All entries are calculated values: the density, volume per atom and Drude plasma energy of 9 crystals of three elements, computed with PBEsol using Quantum ESPRESSO 7.5.

| crystal | density (g/cm³) | volume per atom (Å³) | Drude plasma energy (eV) |
|---|---|---|---|
| VWN (P4/nmm) | 12.66 | 10.9 | 6.4 |
| TiTaC2 (P4/mmm) | 10.04 | 10.5 | 6.3 |
| TiNbC2 (P4/mmm) | 6.51 | 10.5 | 5.9 |
| TiWN (P3m1) | 11.41 | 11.9 | 5.4 |
| TiVC2 (P4/mmm) | 5.50 | 9.3 | 5.1 |
| NbAlMo2 (P4/mmm) | 8.22 | 15.7 | 4.8 |
| Sc2PSe (R-3m) | 4.39 | 18.9 | 4.6 |
| ScIrSi3 (I4mm) | 6.66 | 16.0 | 3.9 |
| NbSiAs (P4/nmm) | 6.83 | 15.9 | 2.0 |

No crystal in the table exceeds the Drude plasma energy of VWN (6.4 eV), and none falls below that of NbSiAs (2.0 eV). Drude plasma energy and volume per atom are negatively correlated in this set: crystals whose Drude plasma energy is higher mostly have a smaller volume per atom. One exception concerns VWN and TiVC2. The Drude plasma energy is higher for VWN (6.4 eV) than for TiVC2 (5.1 eV), whereas the volume per atom is larger for VWN (10.9 Å³) than for TiVC2 (9.3 Å³). Likewise, Sc2PSe combines a higher Drude plasma energy than NbSiAs (4.6 eV versus 2.0 eV) with a larger volume per atom (18.9 Å³ versus 15.9 Å³).